### Computed band gaps for crystals that contain yttrium

This table holds calculated band gaps for 6 crystals that contain yttrium, obtained with r2SCAN in VASP. All structures had first been relaxed with PBEsol. The mean atomic mass came from the formula, not from the calculations.

```
crystal	band gap (eV)	mean atomic mass (u)
YFeNi3Cu (P-6m2)	0.00	64.1
LiYCu4 (F-43m)	0.00	58.3
YInN2 (C2/m)	1.03	57.9
Y4AlN5 (R-3m)	0.70	45.3
YSc2InN4 (C2/m)	1.33	43.7
YAlN2 (Pm)	1.45	36.0
```

With almost equal mean atomic mass (58.3 u for LiYCu4, 57.9 u for YInN2), the two differed clearly in band gap, at 0.00 eV and 1.03 eV. As a tendency, crystals with a higher mean atomic mass showed a smaller band gap. YInN2 and Y4AlN5 went against this. YInN2 had the higher mean atomic mass, 57.9 u against 45.3 u, but its band gap, 1.03 eV, was larger than the 0.70 eV of Y4AlN5.